### Table of volume per atom and density for a set of crystals that contain oxygen

This table brings together the volume per atom and density of 7 crystals that contain oxygen. The numbers come from calculations with PET-MAD-S 1.6 in UPET 0.3.1.

\begin{tabular}{lrrr}
\hline
crystal & structure & volume per atom (Å³) & density (g/cm³) \\
\hline
Rb2O & antifluorite & 25.73 & 4.02 \\
Y3BiSe2O4 & Amm2 & 17.81 & 6.51 \\
Li12Au4SO11 & Amm2 & 11.20 & 5.72 \\
GeCN2O & P2\_1 & 9.51 & 4.49 \\
Mg2SnO4 & Imma & 11.53 & 4.76 \\
Sc2TaNbO8 & I-4 & 10.90 & 6.24 \\
ZnSnO3 & R3c & 11.26 & 6.84 \\
\hline
\end{tabular}

We see no clear connection between the density and the volume per atom across these crystals. We compute density as mean atomic mass over volume per atom. Taking mass in u and volume in Å³, the ratio times 1.6605 gives g/cm³. The largest volume per atom belongs to Rb2O and the smallest volume per atom to GeCN2O, with 25.73 Å³ and 9.51 Å³ respectively.